### Results for crystals of space group Amm2: density of states near the Fermi level and volume per atom

The table below collects the density of states near the Fermi level and volume per atom of 6 crystals of space group Amm2, all of which were calculated with r2SCAN in the unnamed code.

\begin{tabular}{lrr}
\hline
crystal & DOS within 0.2 eV of the Fermi level (states/eV per atom) & volume per atom (Å³) \\
\hline
TiNb2CN2 & 0.7 & 10.74 \\
TiAl4Co & 0.6 & 14.26 \\
Nb2VCN2 & 0.5 & 10.31 \\
TaNb2CN2 & 0.4 & 11.03 \\
Nb2WCN2 & 0.1 & 10.74 \\
WMoSi2Ge2 & 0.1 & 14.21 \\
\hline
\end{tabular}

No clear relation between the density of states near the Fermi level and the volume per atom emerges from these results.

The calculations do not indicate whether every crystal listed here can be made, and some of them are so far known only on paper.